Below are 10 point defects in crystals that contain tellurium with their maximum shift of a host atom and defect formation energy. Every value comes from an r2SCAN+D3(BJ)-ATM calculation in the unnamed plane-wave code.

```
crystal      crystal structure                                                       defect  max. shift of a host atom (Å)  defect formation energy (eV)
YBiTeO2                   I4mm                             Y interstitial, cell of 26 atoms                            2.2                        −0.079
ZrHfTe2Se2                P2/m                            Kr interstitial, cell of 25 atoms                            1.6                         3.667
Zn5CdTeSe5                  Cm                            Se interstitial, cell of 37 atoms                            1.0                         1.904
Ga2Ag2Te3S                  C2                                 Ga vacancy, cell of 31 atoms                            0.3                         2.943
Cd2Hg2Te3Se                R3m  Te-on-Hg antisite (next to 3 Se and 1 Te), cell of 32 atoms                            0.3                         1.678
CaTe                 rock salt                            Cu interstitial, cell of 33 atoms                            0.2                         1.955
CdHg2Te2Se                P3m1                          Te-on-Se antisite, cell of 24 atoms                            0.2                         0.255
MgTe                 rock salt                                 Te vacancy, cell of 53 atoms                            0.1                         3.511
W2Mo2TeSe7                P3m1                    W vacancy (site 2 of 2), cell of 35 atoms                            0.1                         5.061
W2Mo2TeS7                 P3m1             Mo-on-W antisite (next to 6 S), cell of 36 atoms                            0.0                        −0.227
```

Knowing the maximum shift of a host atom of a crystal here says little about its defect formation energy. The Y interstitial in YBiTeO2 has the largest maximum shift of a host atom in the table, 2.2 Å, and the Mo-on-W antisite in W2Mo2TeS7 has the smallest, at 0.0 Å. Each defect is neutral. Atoms removed or added are exchanged with the pure elements, and the energies refer to this exchange.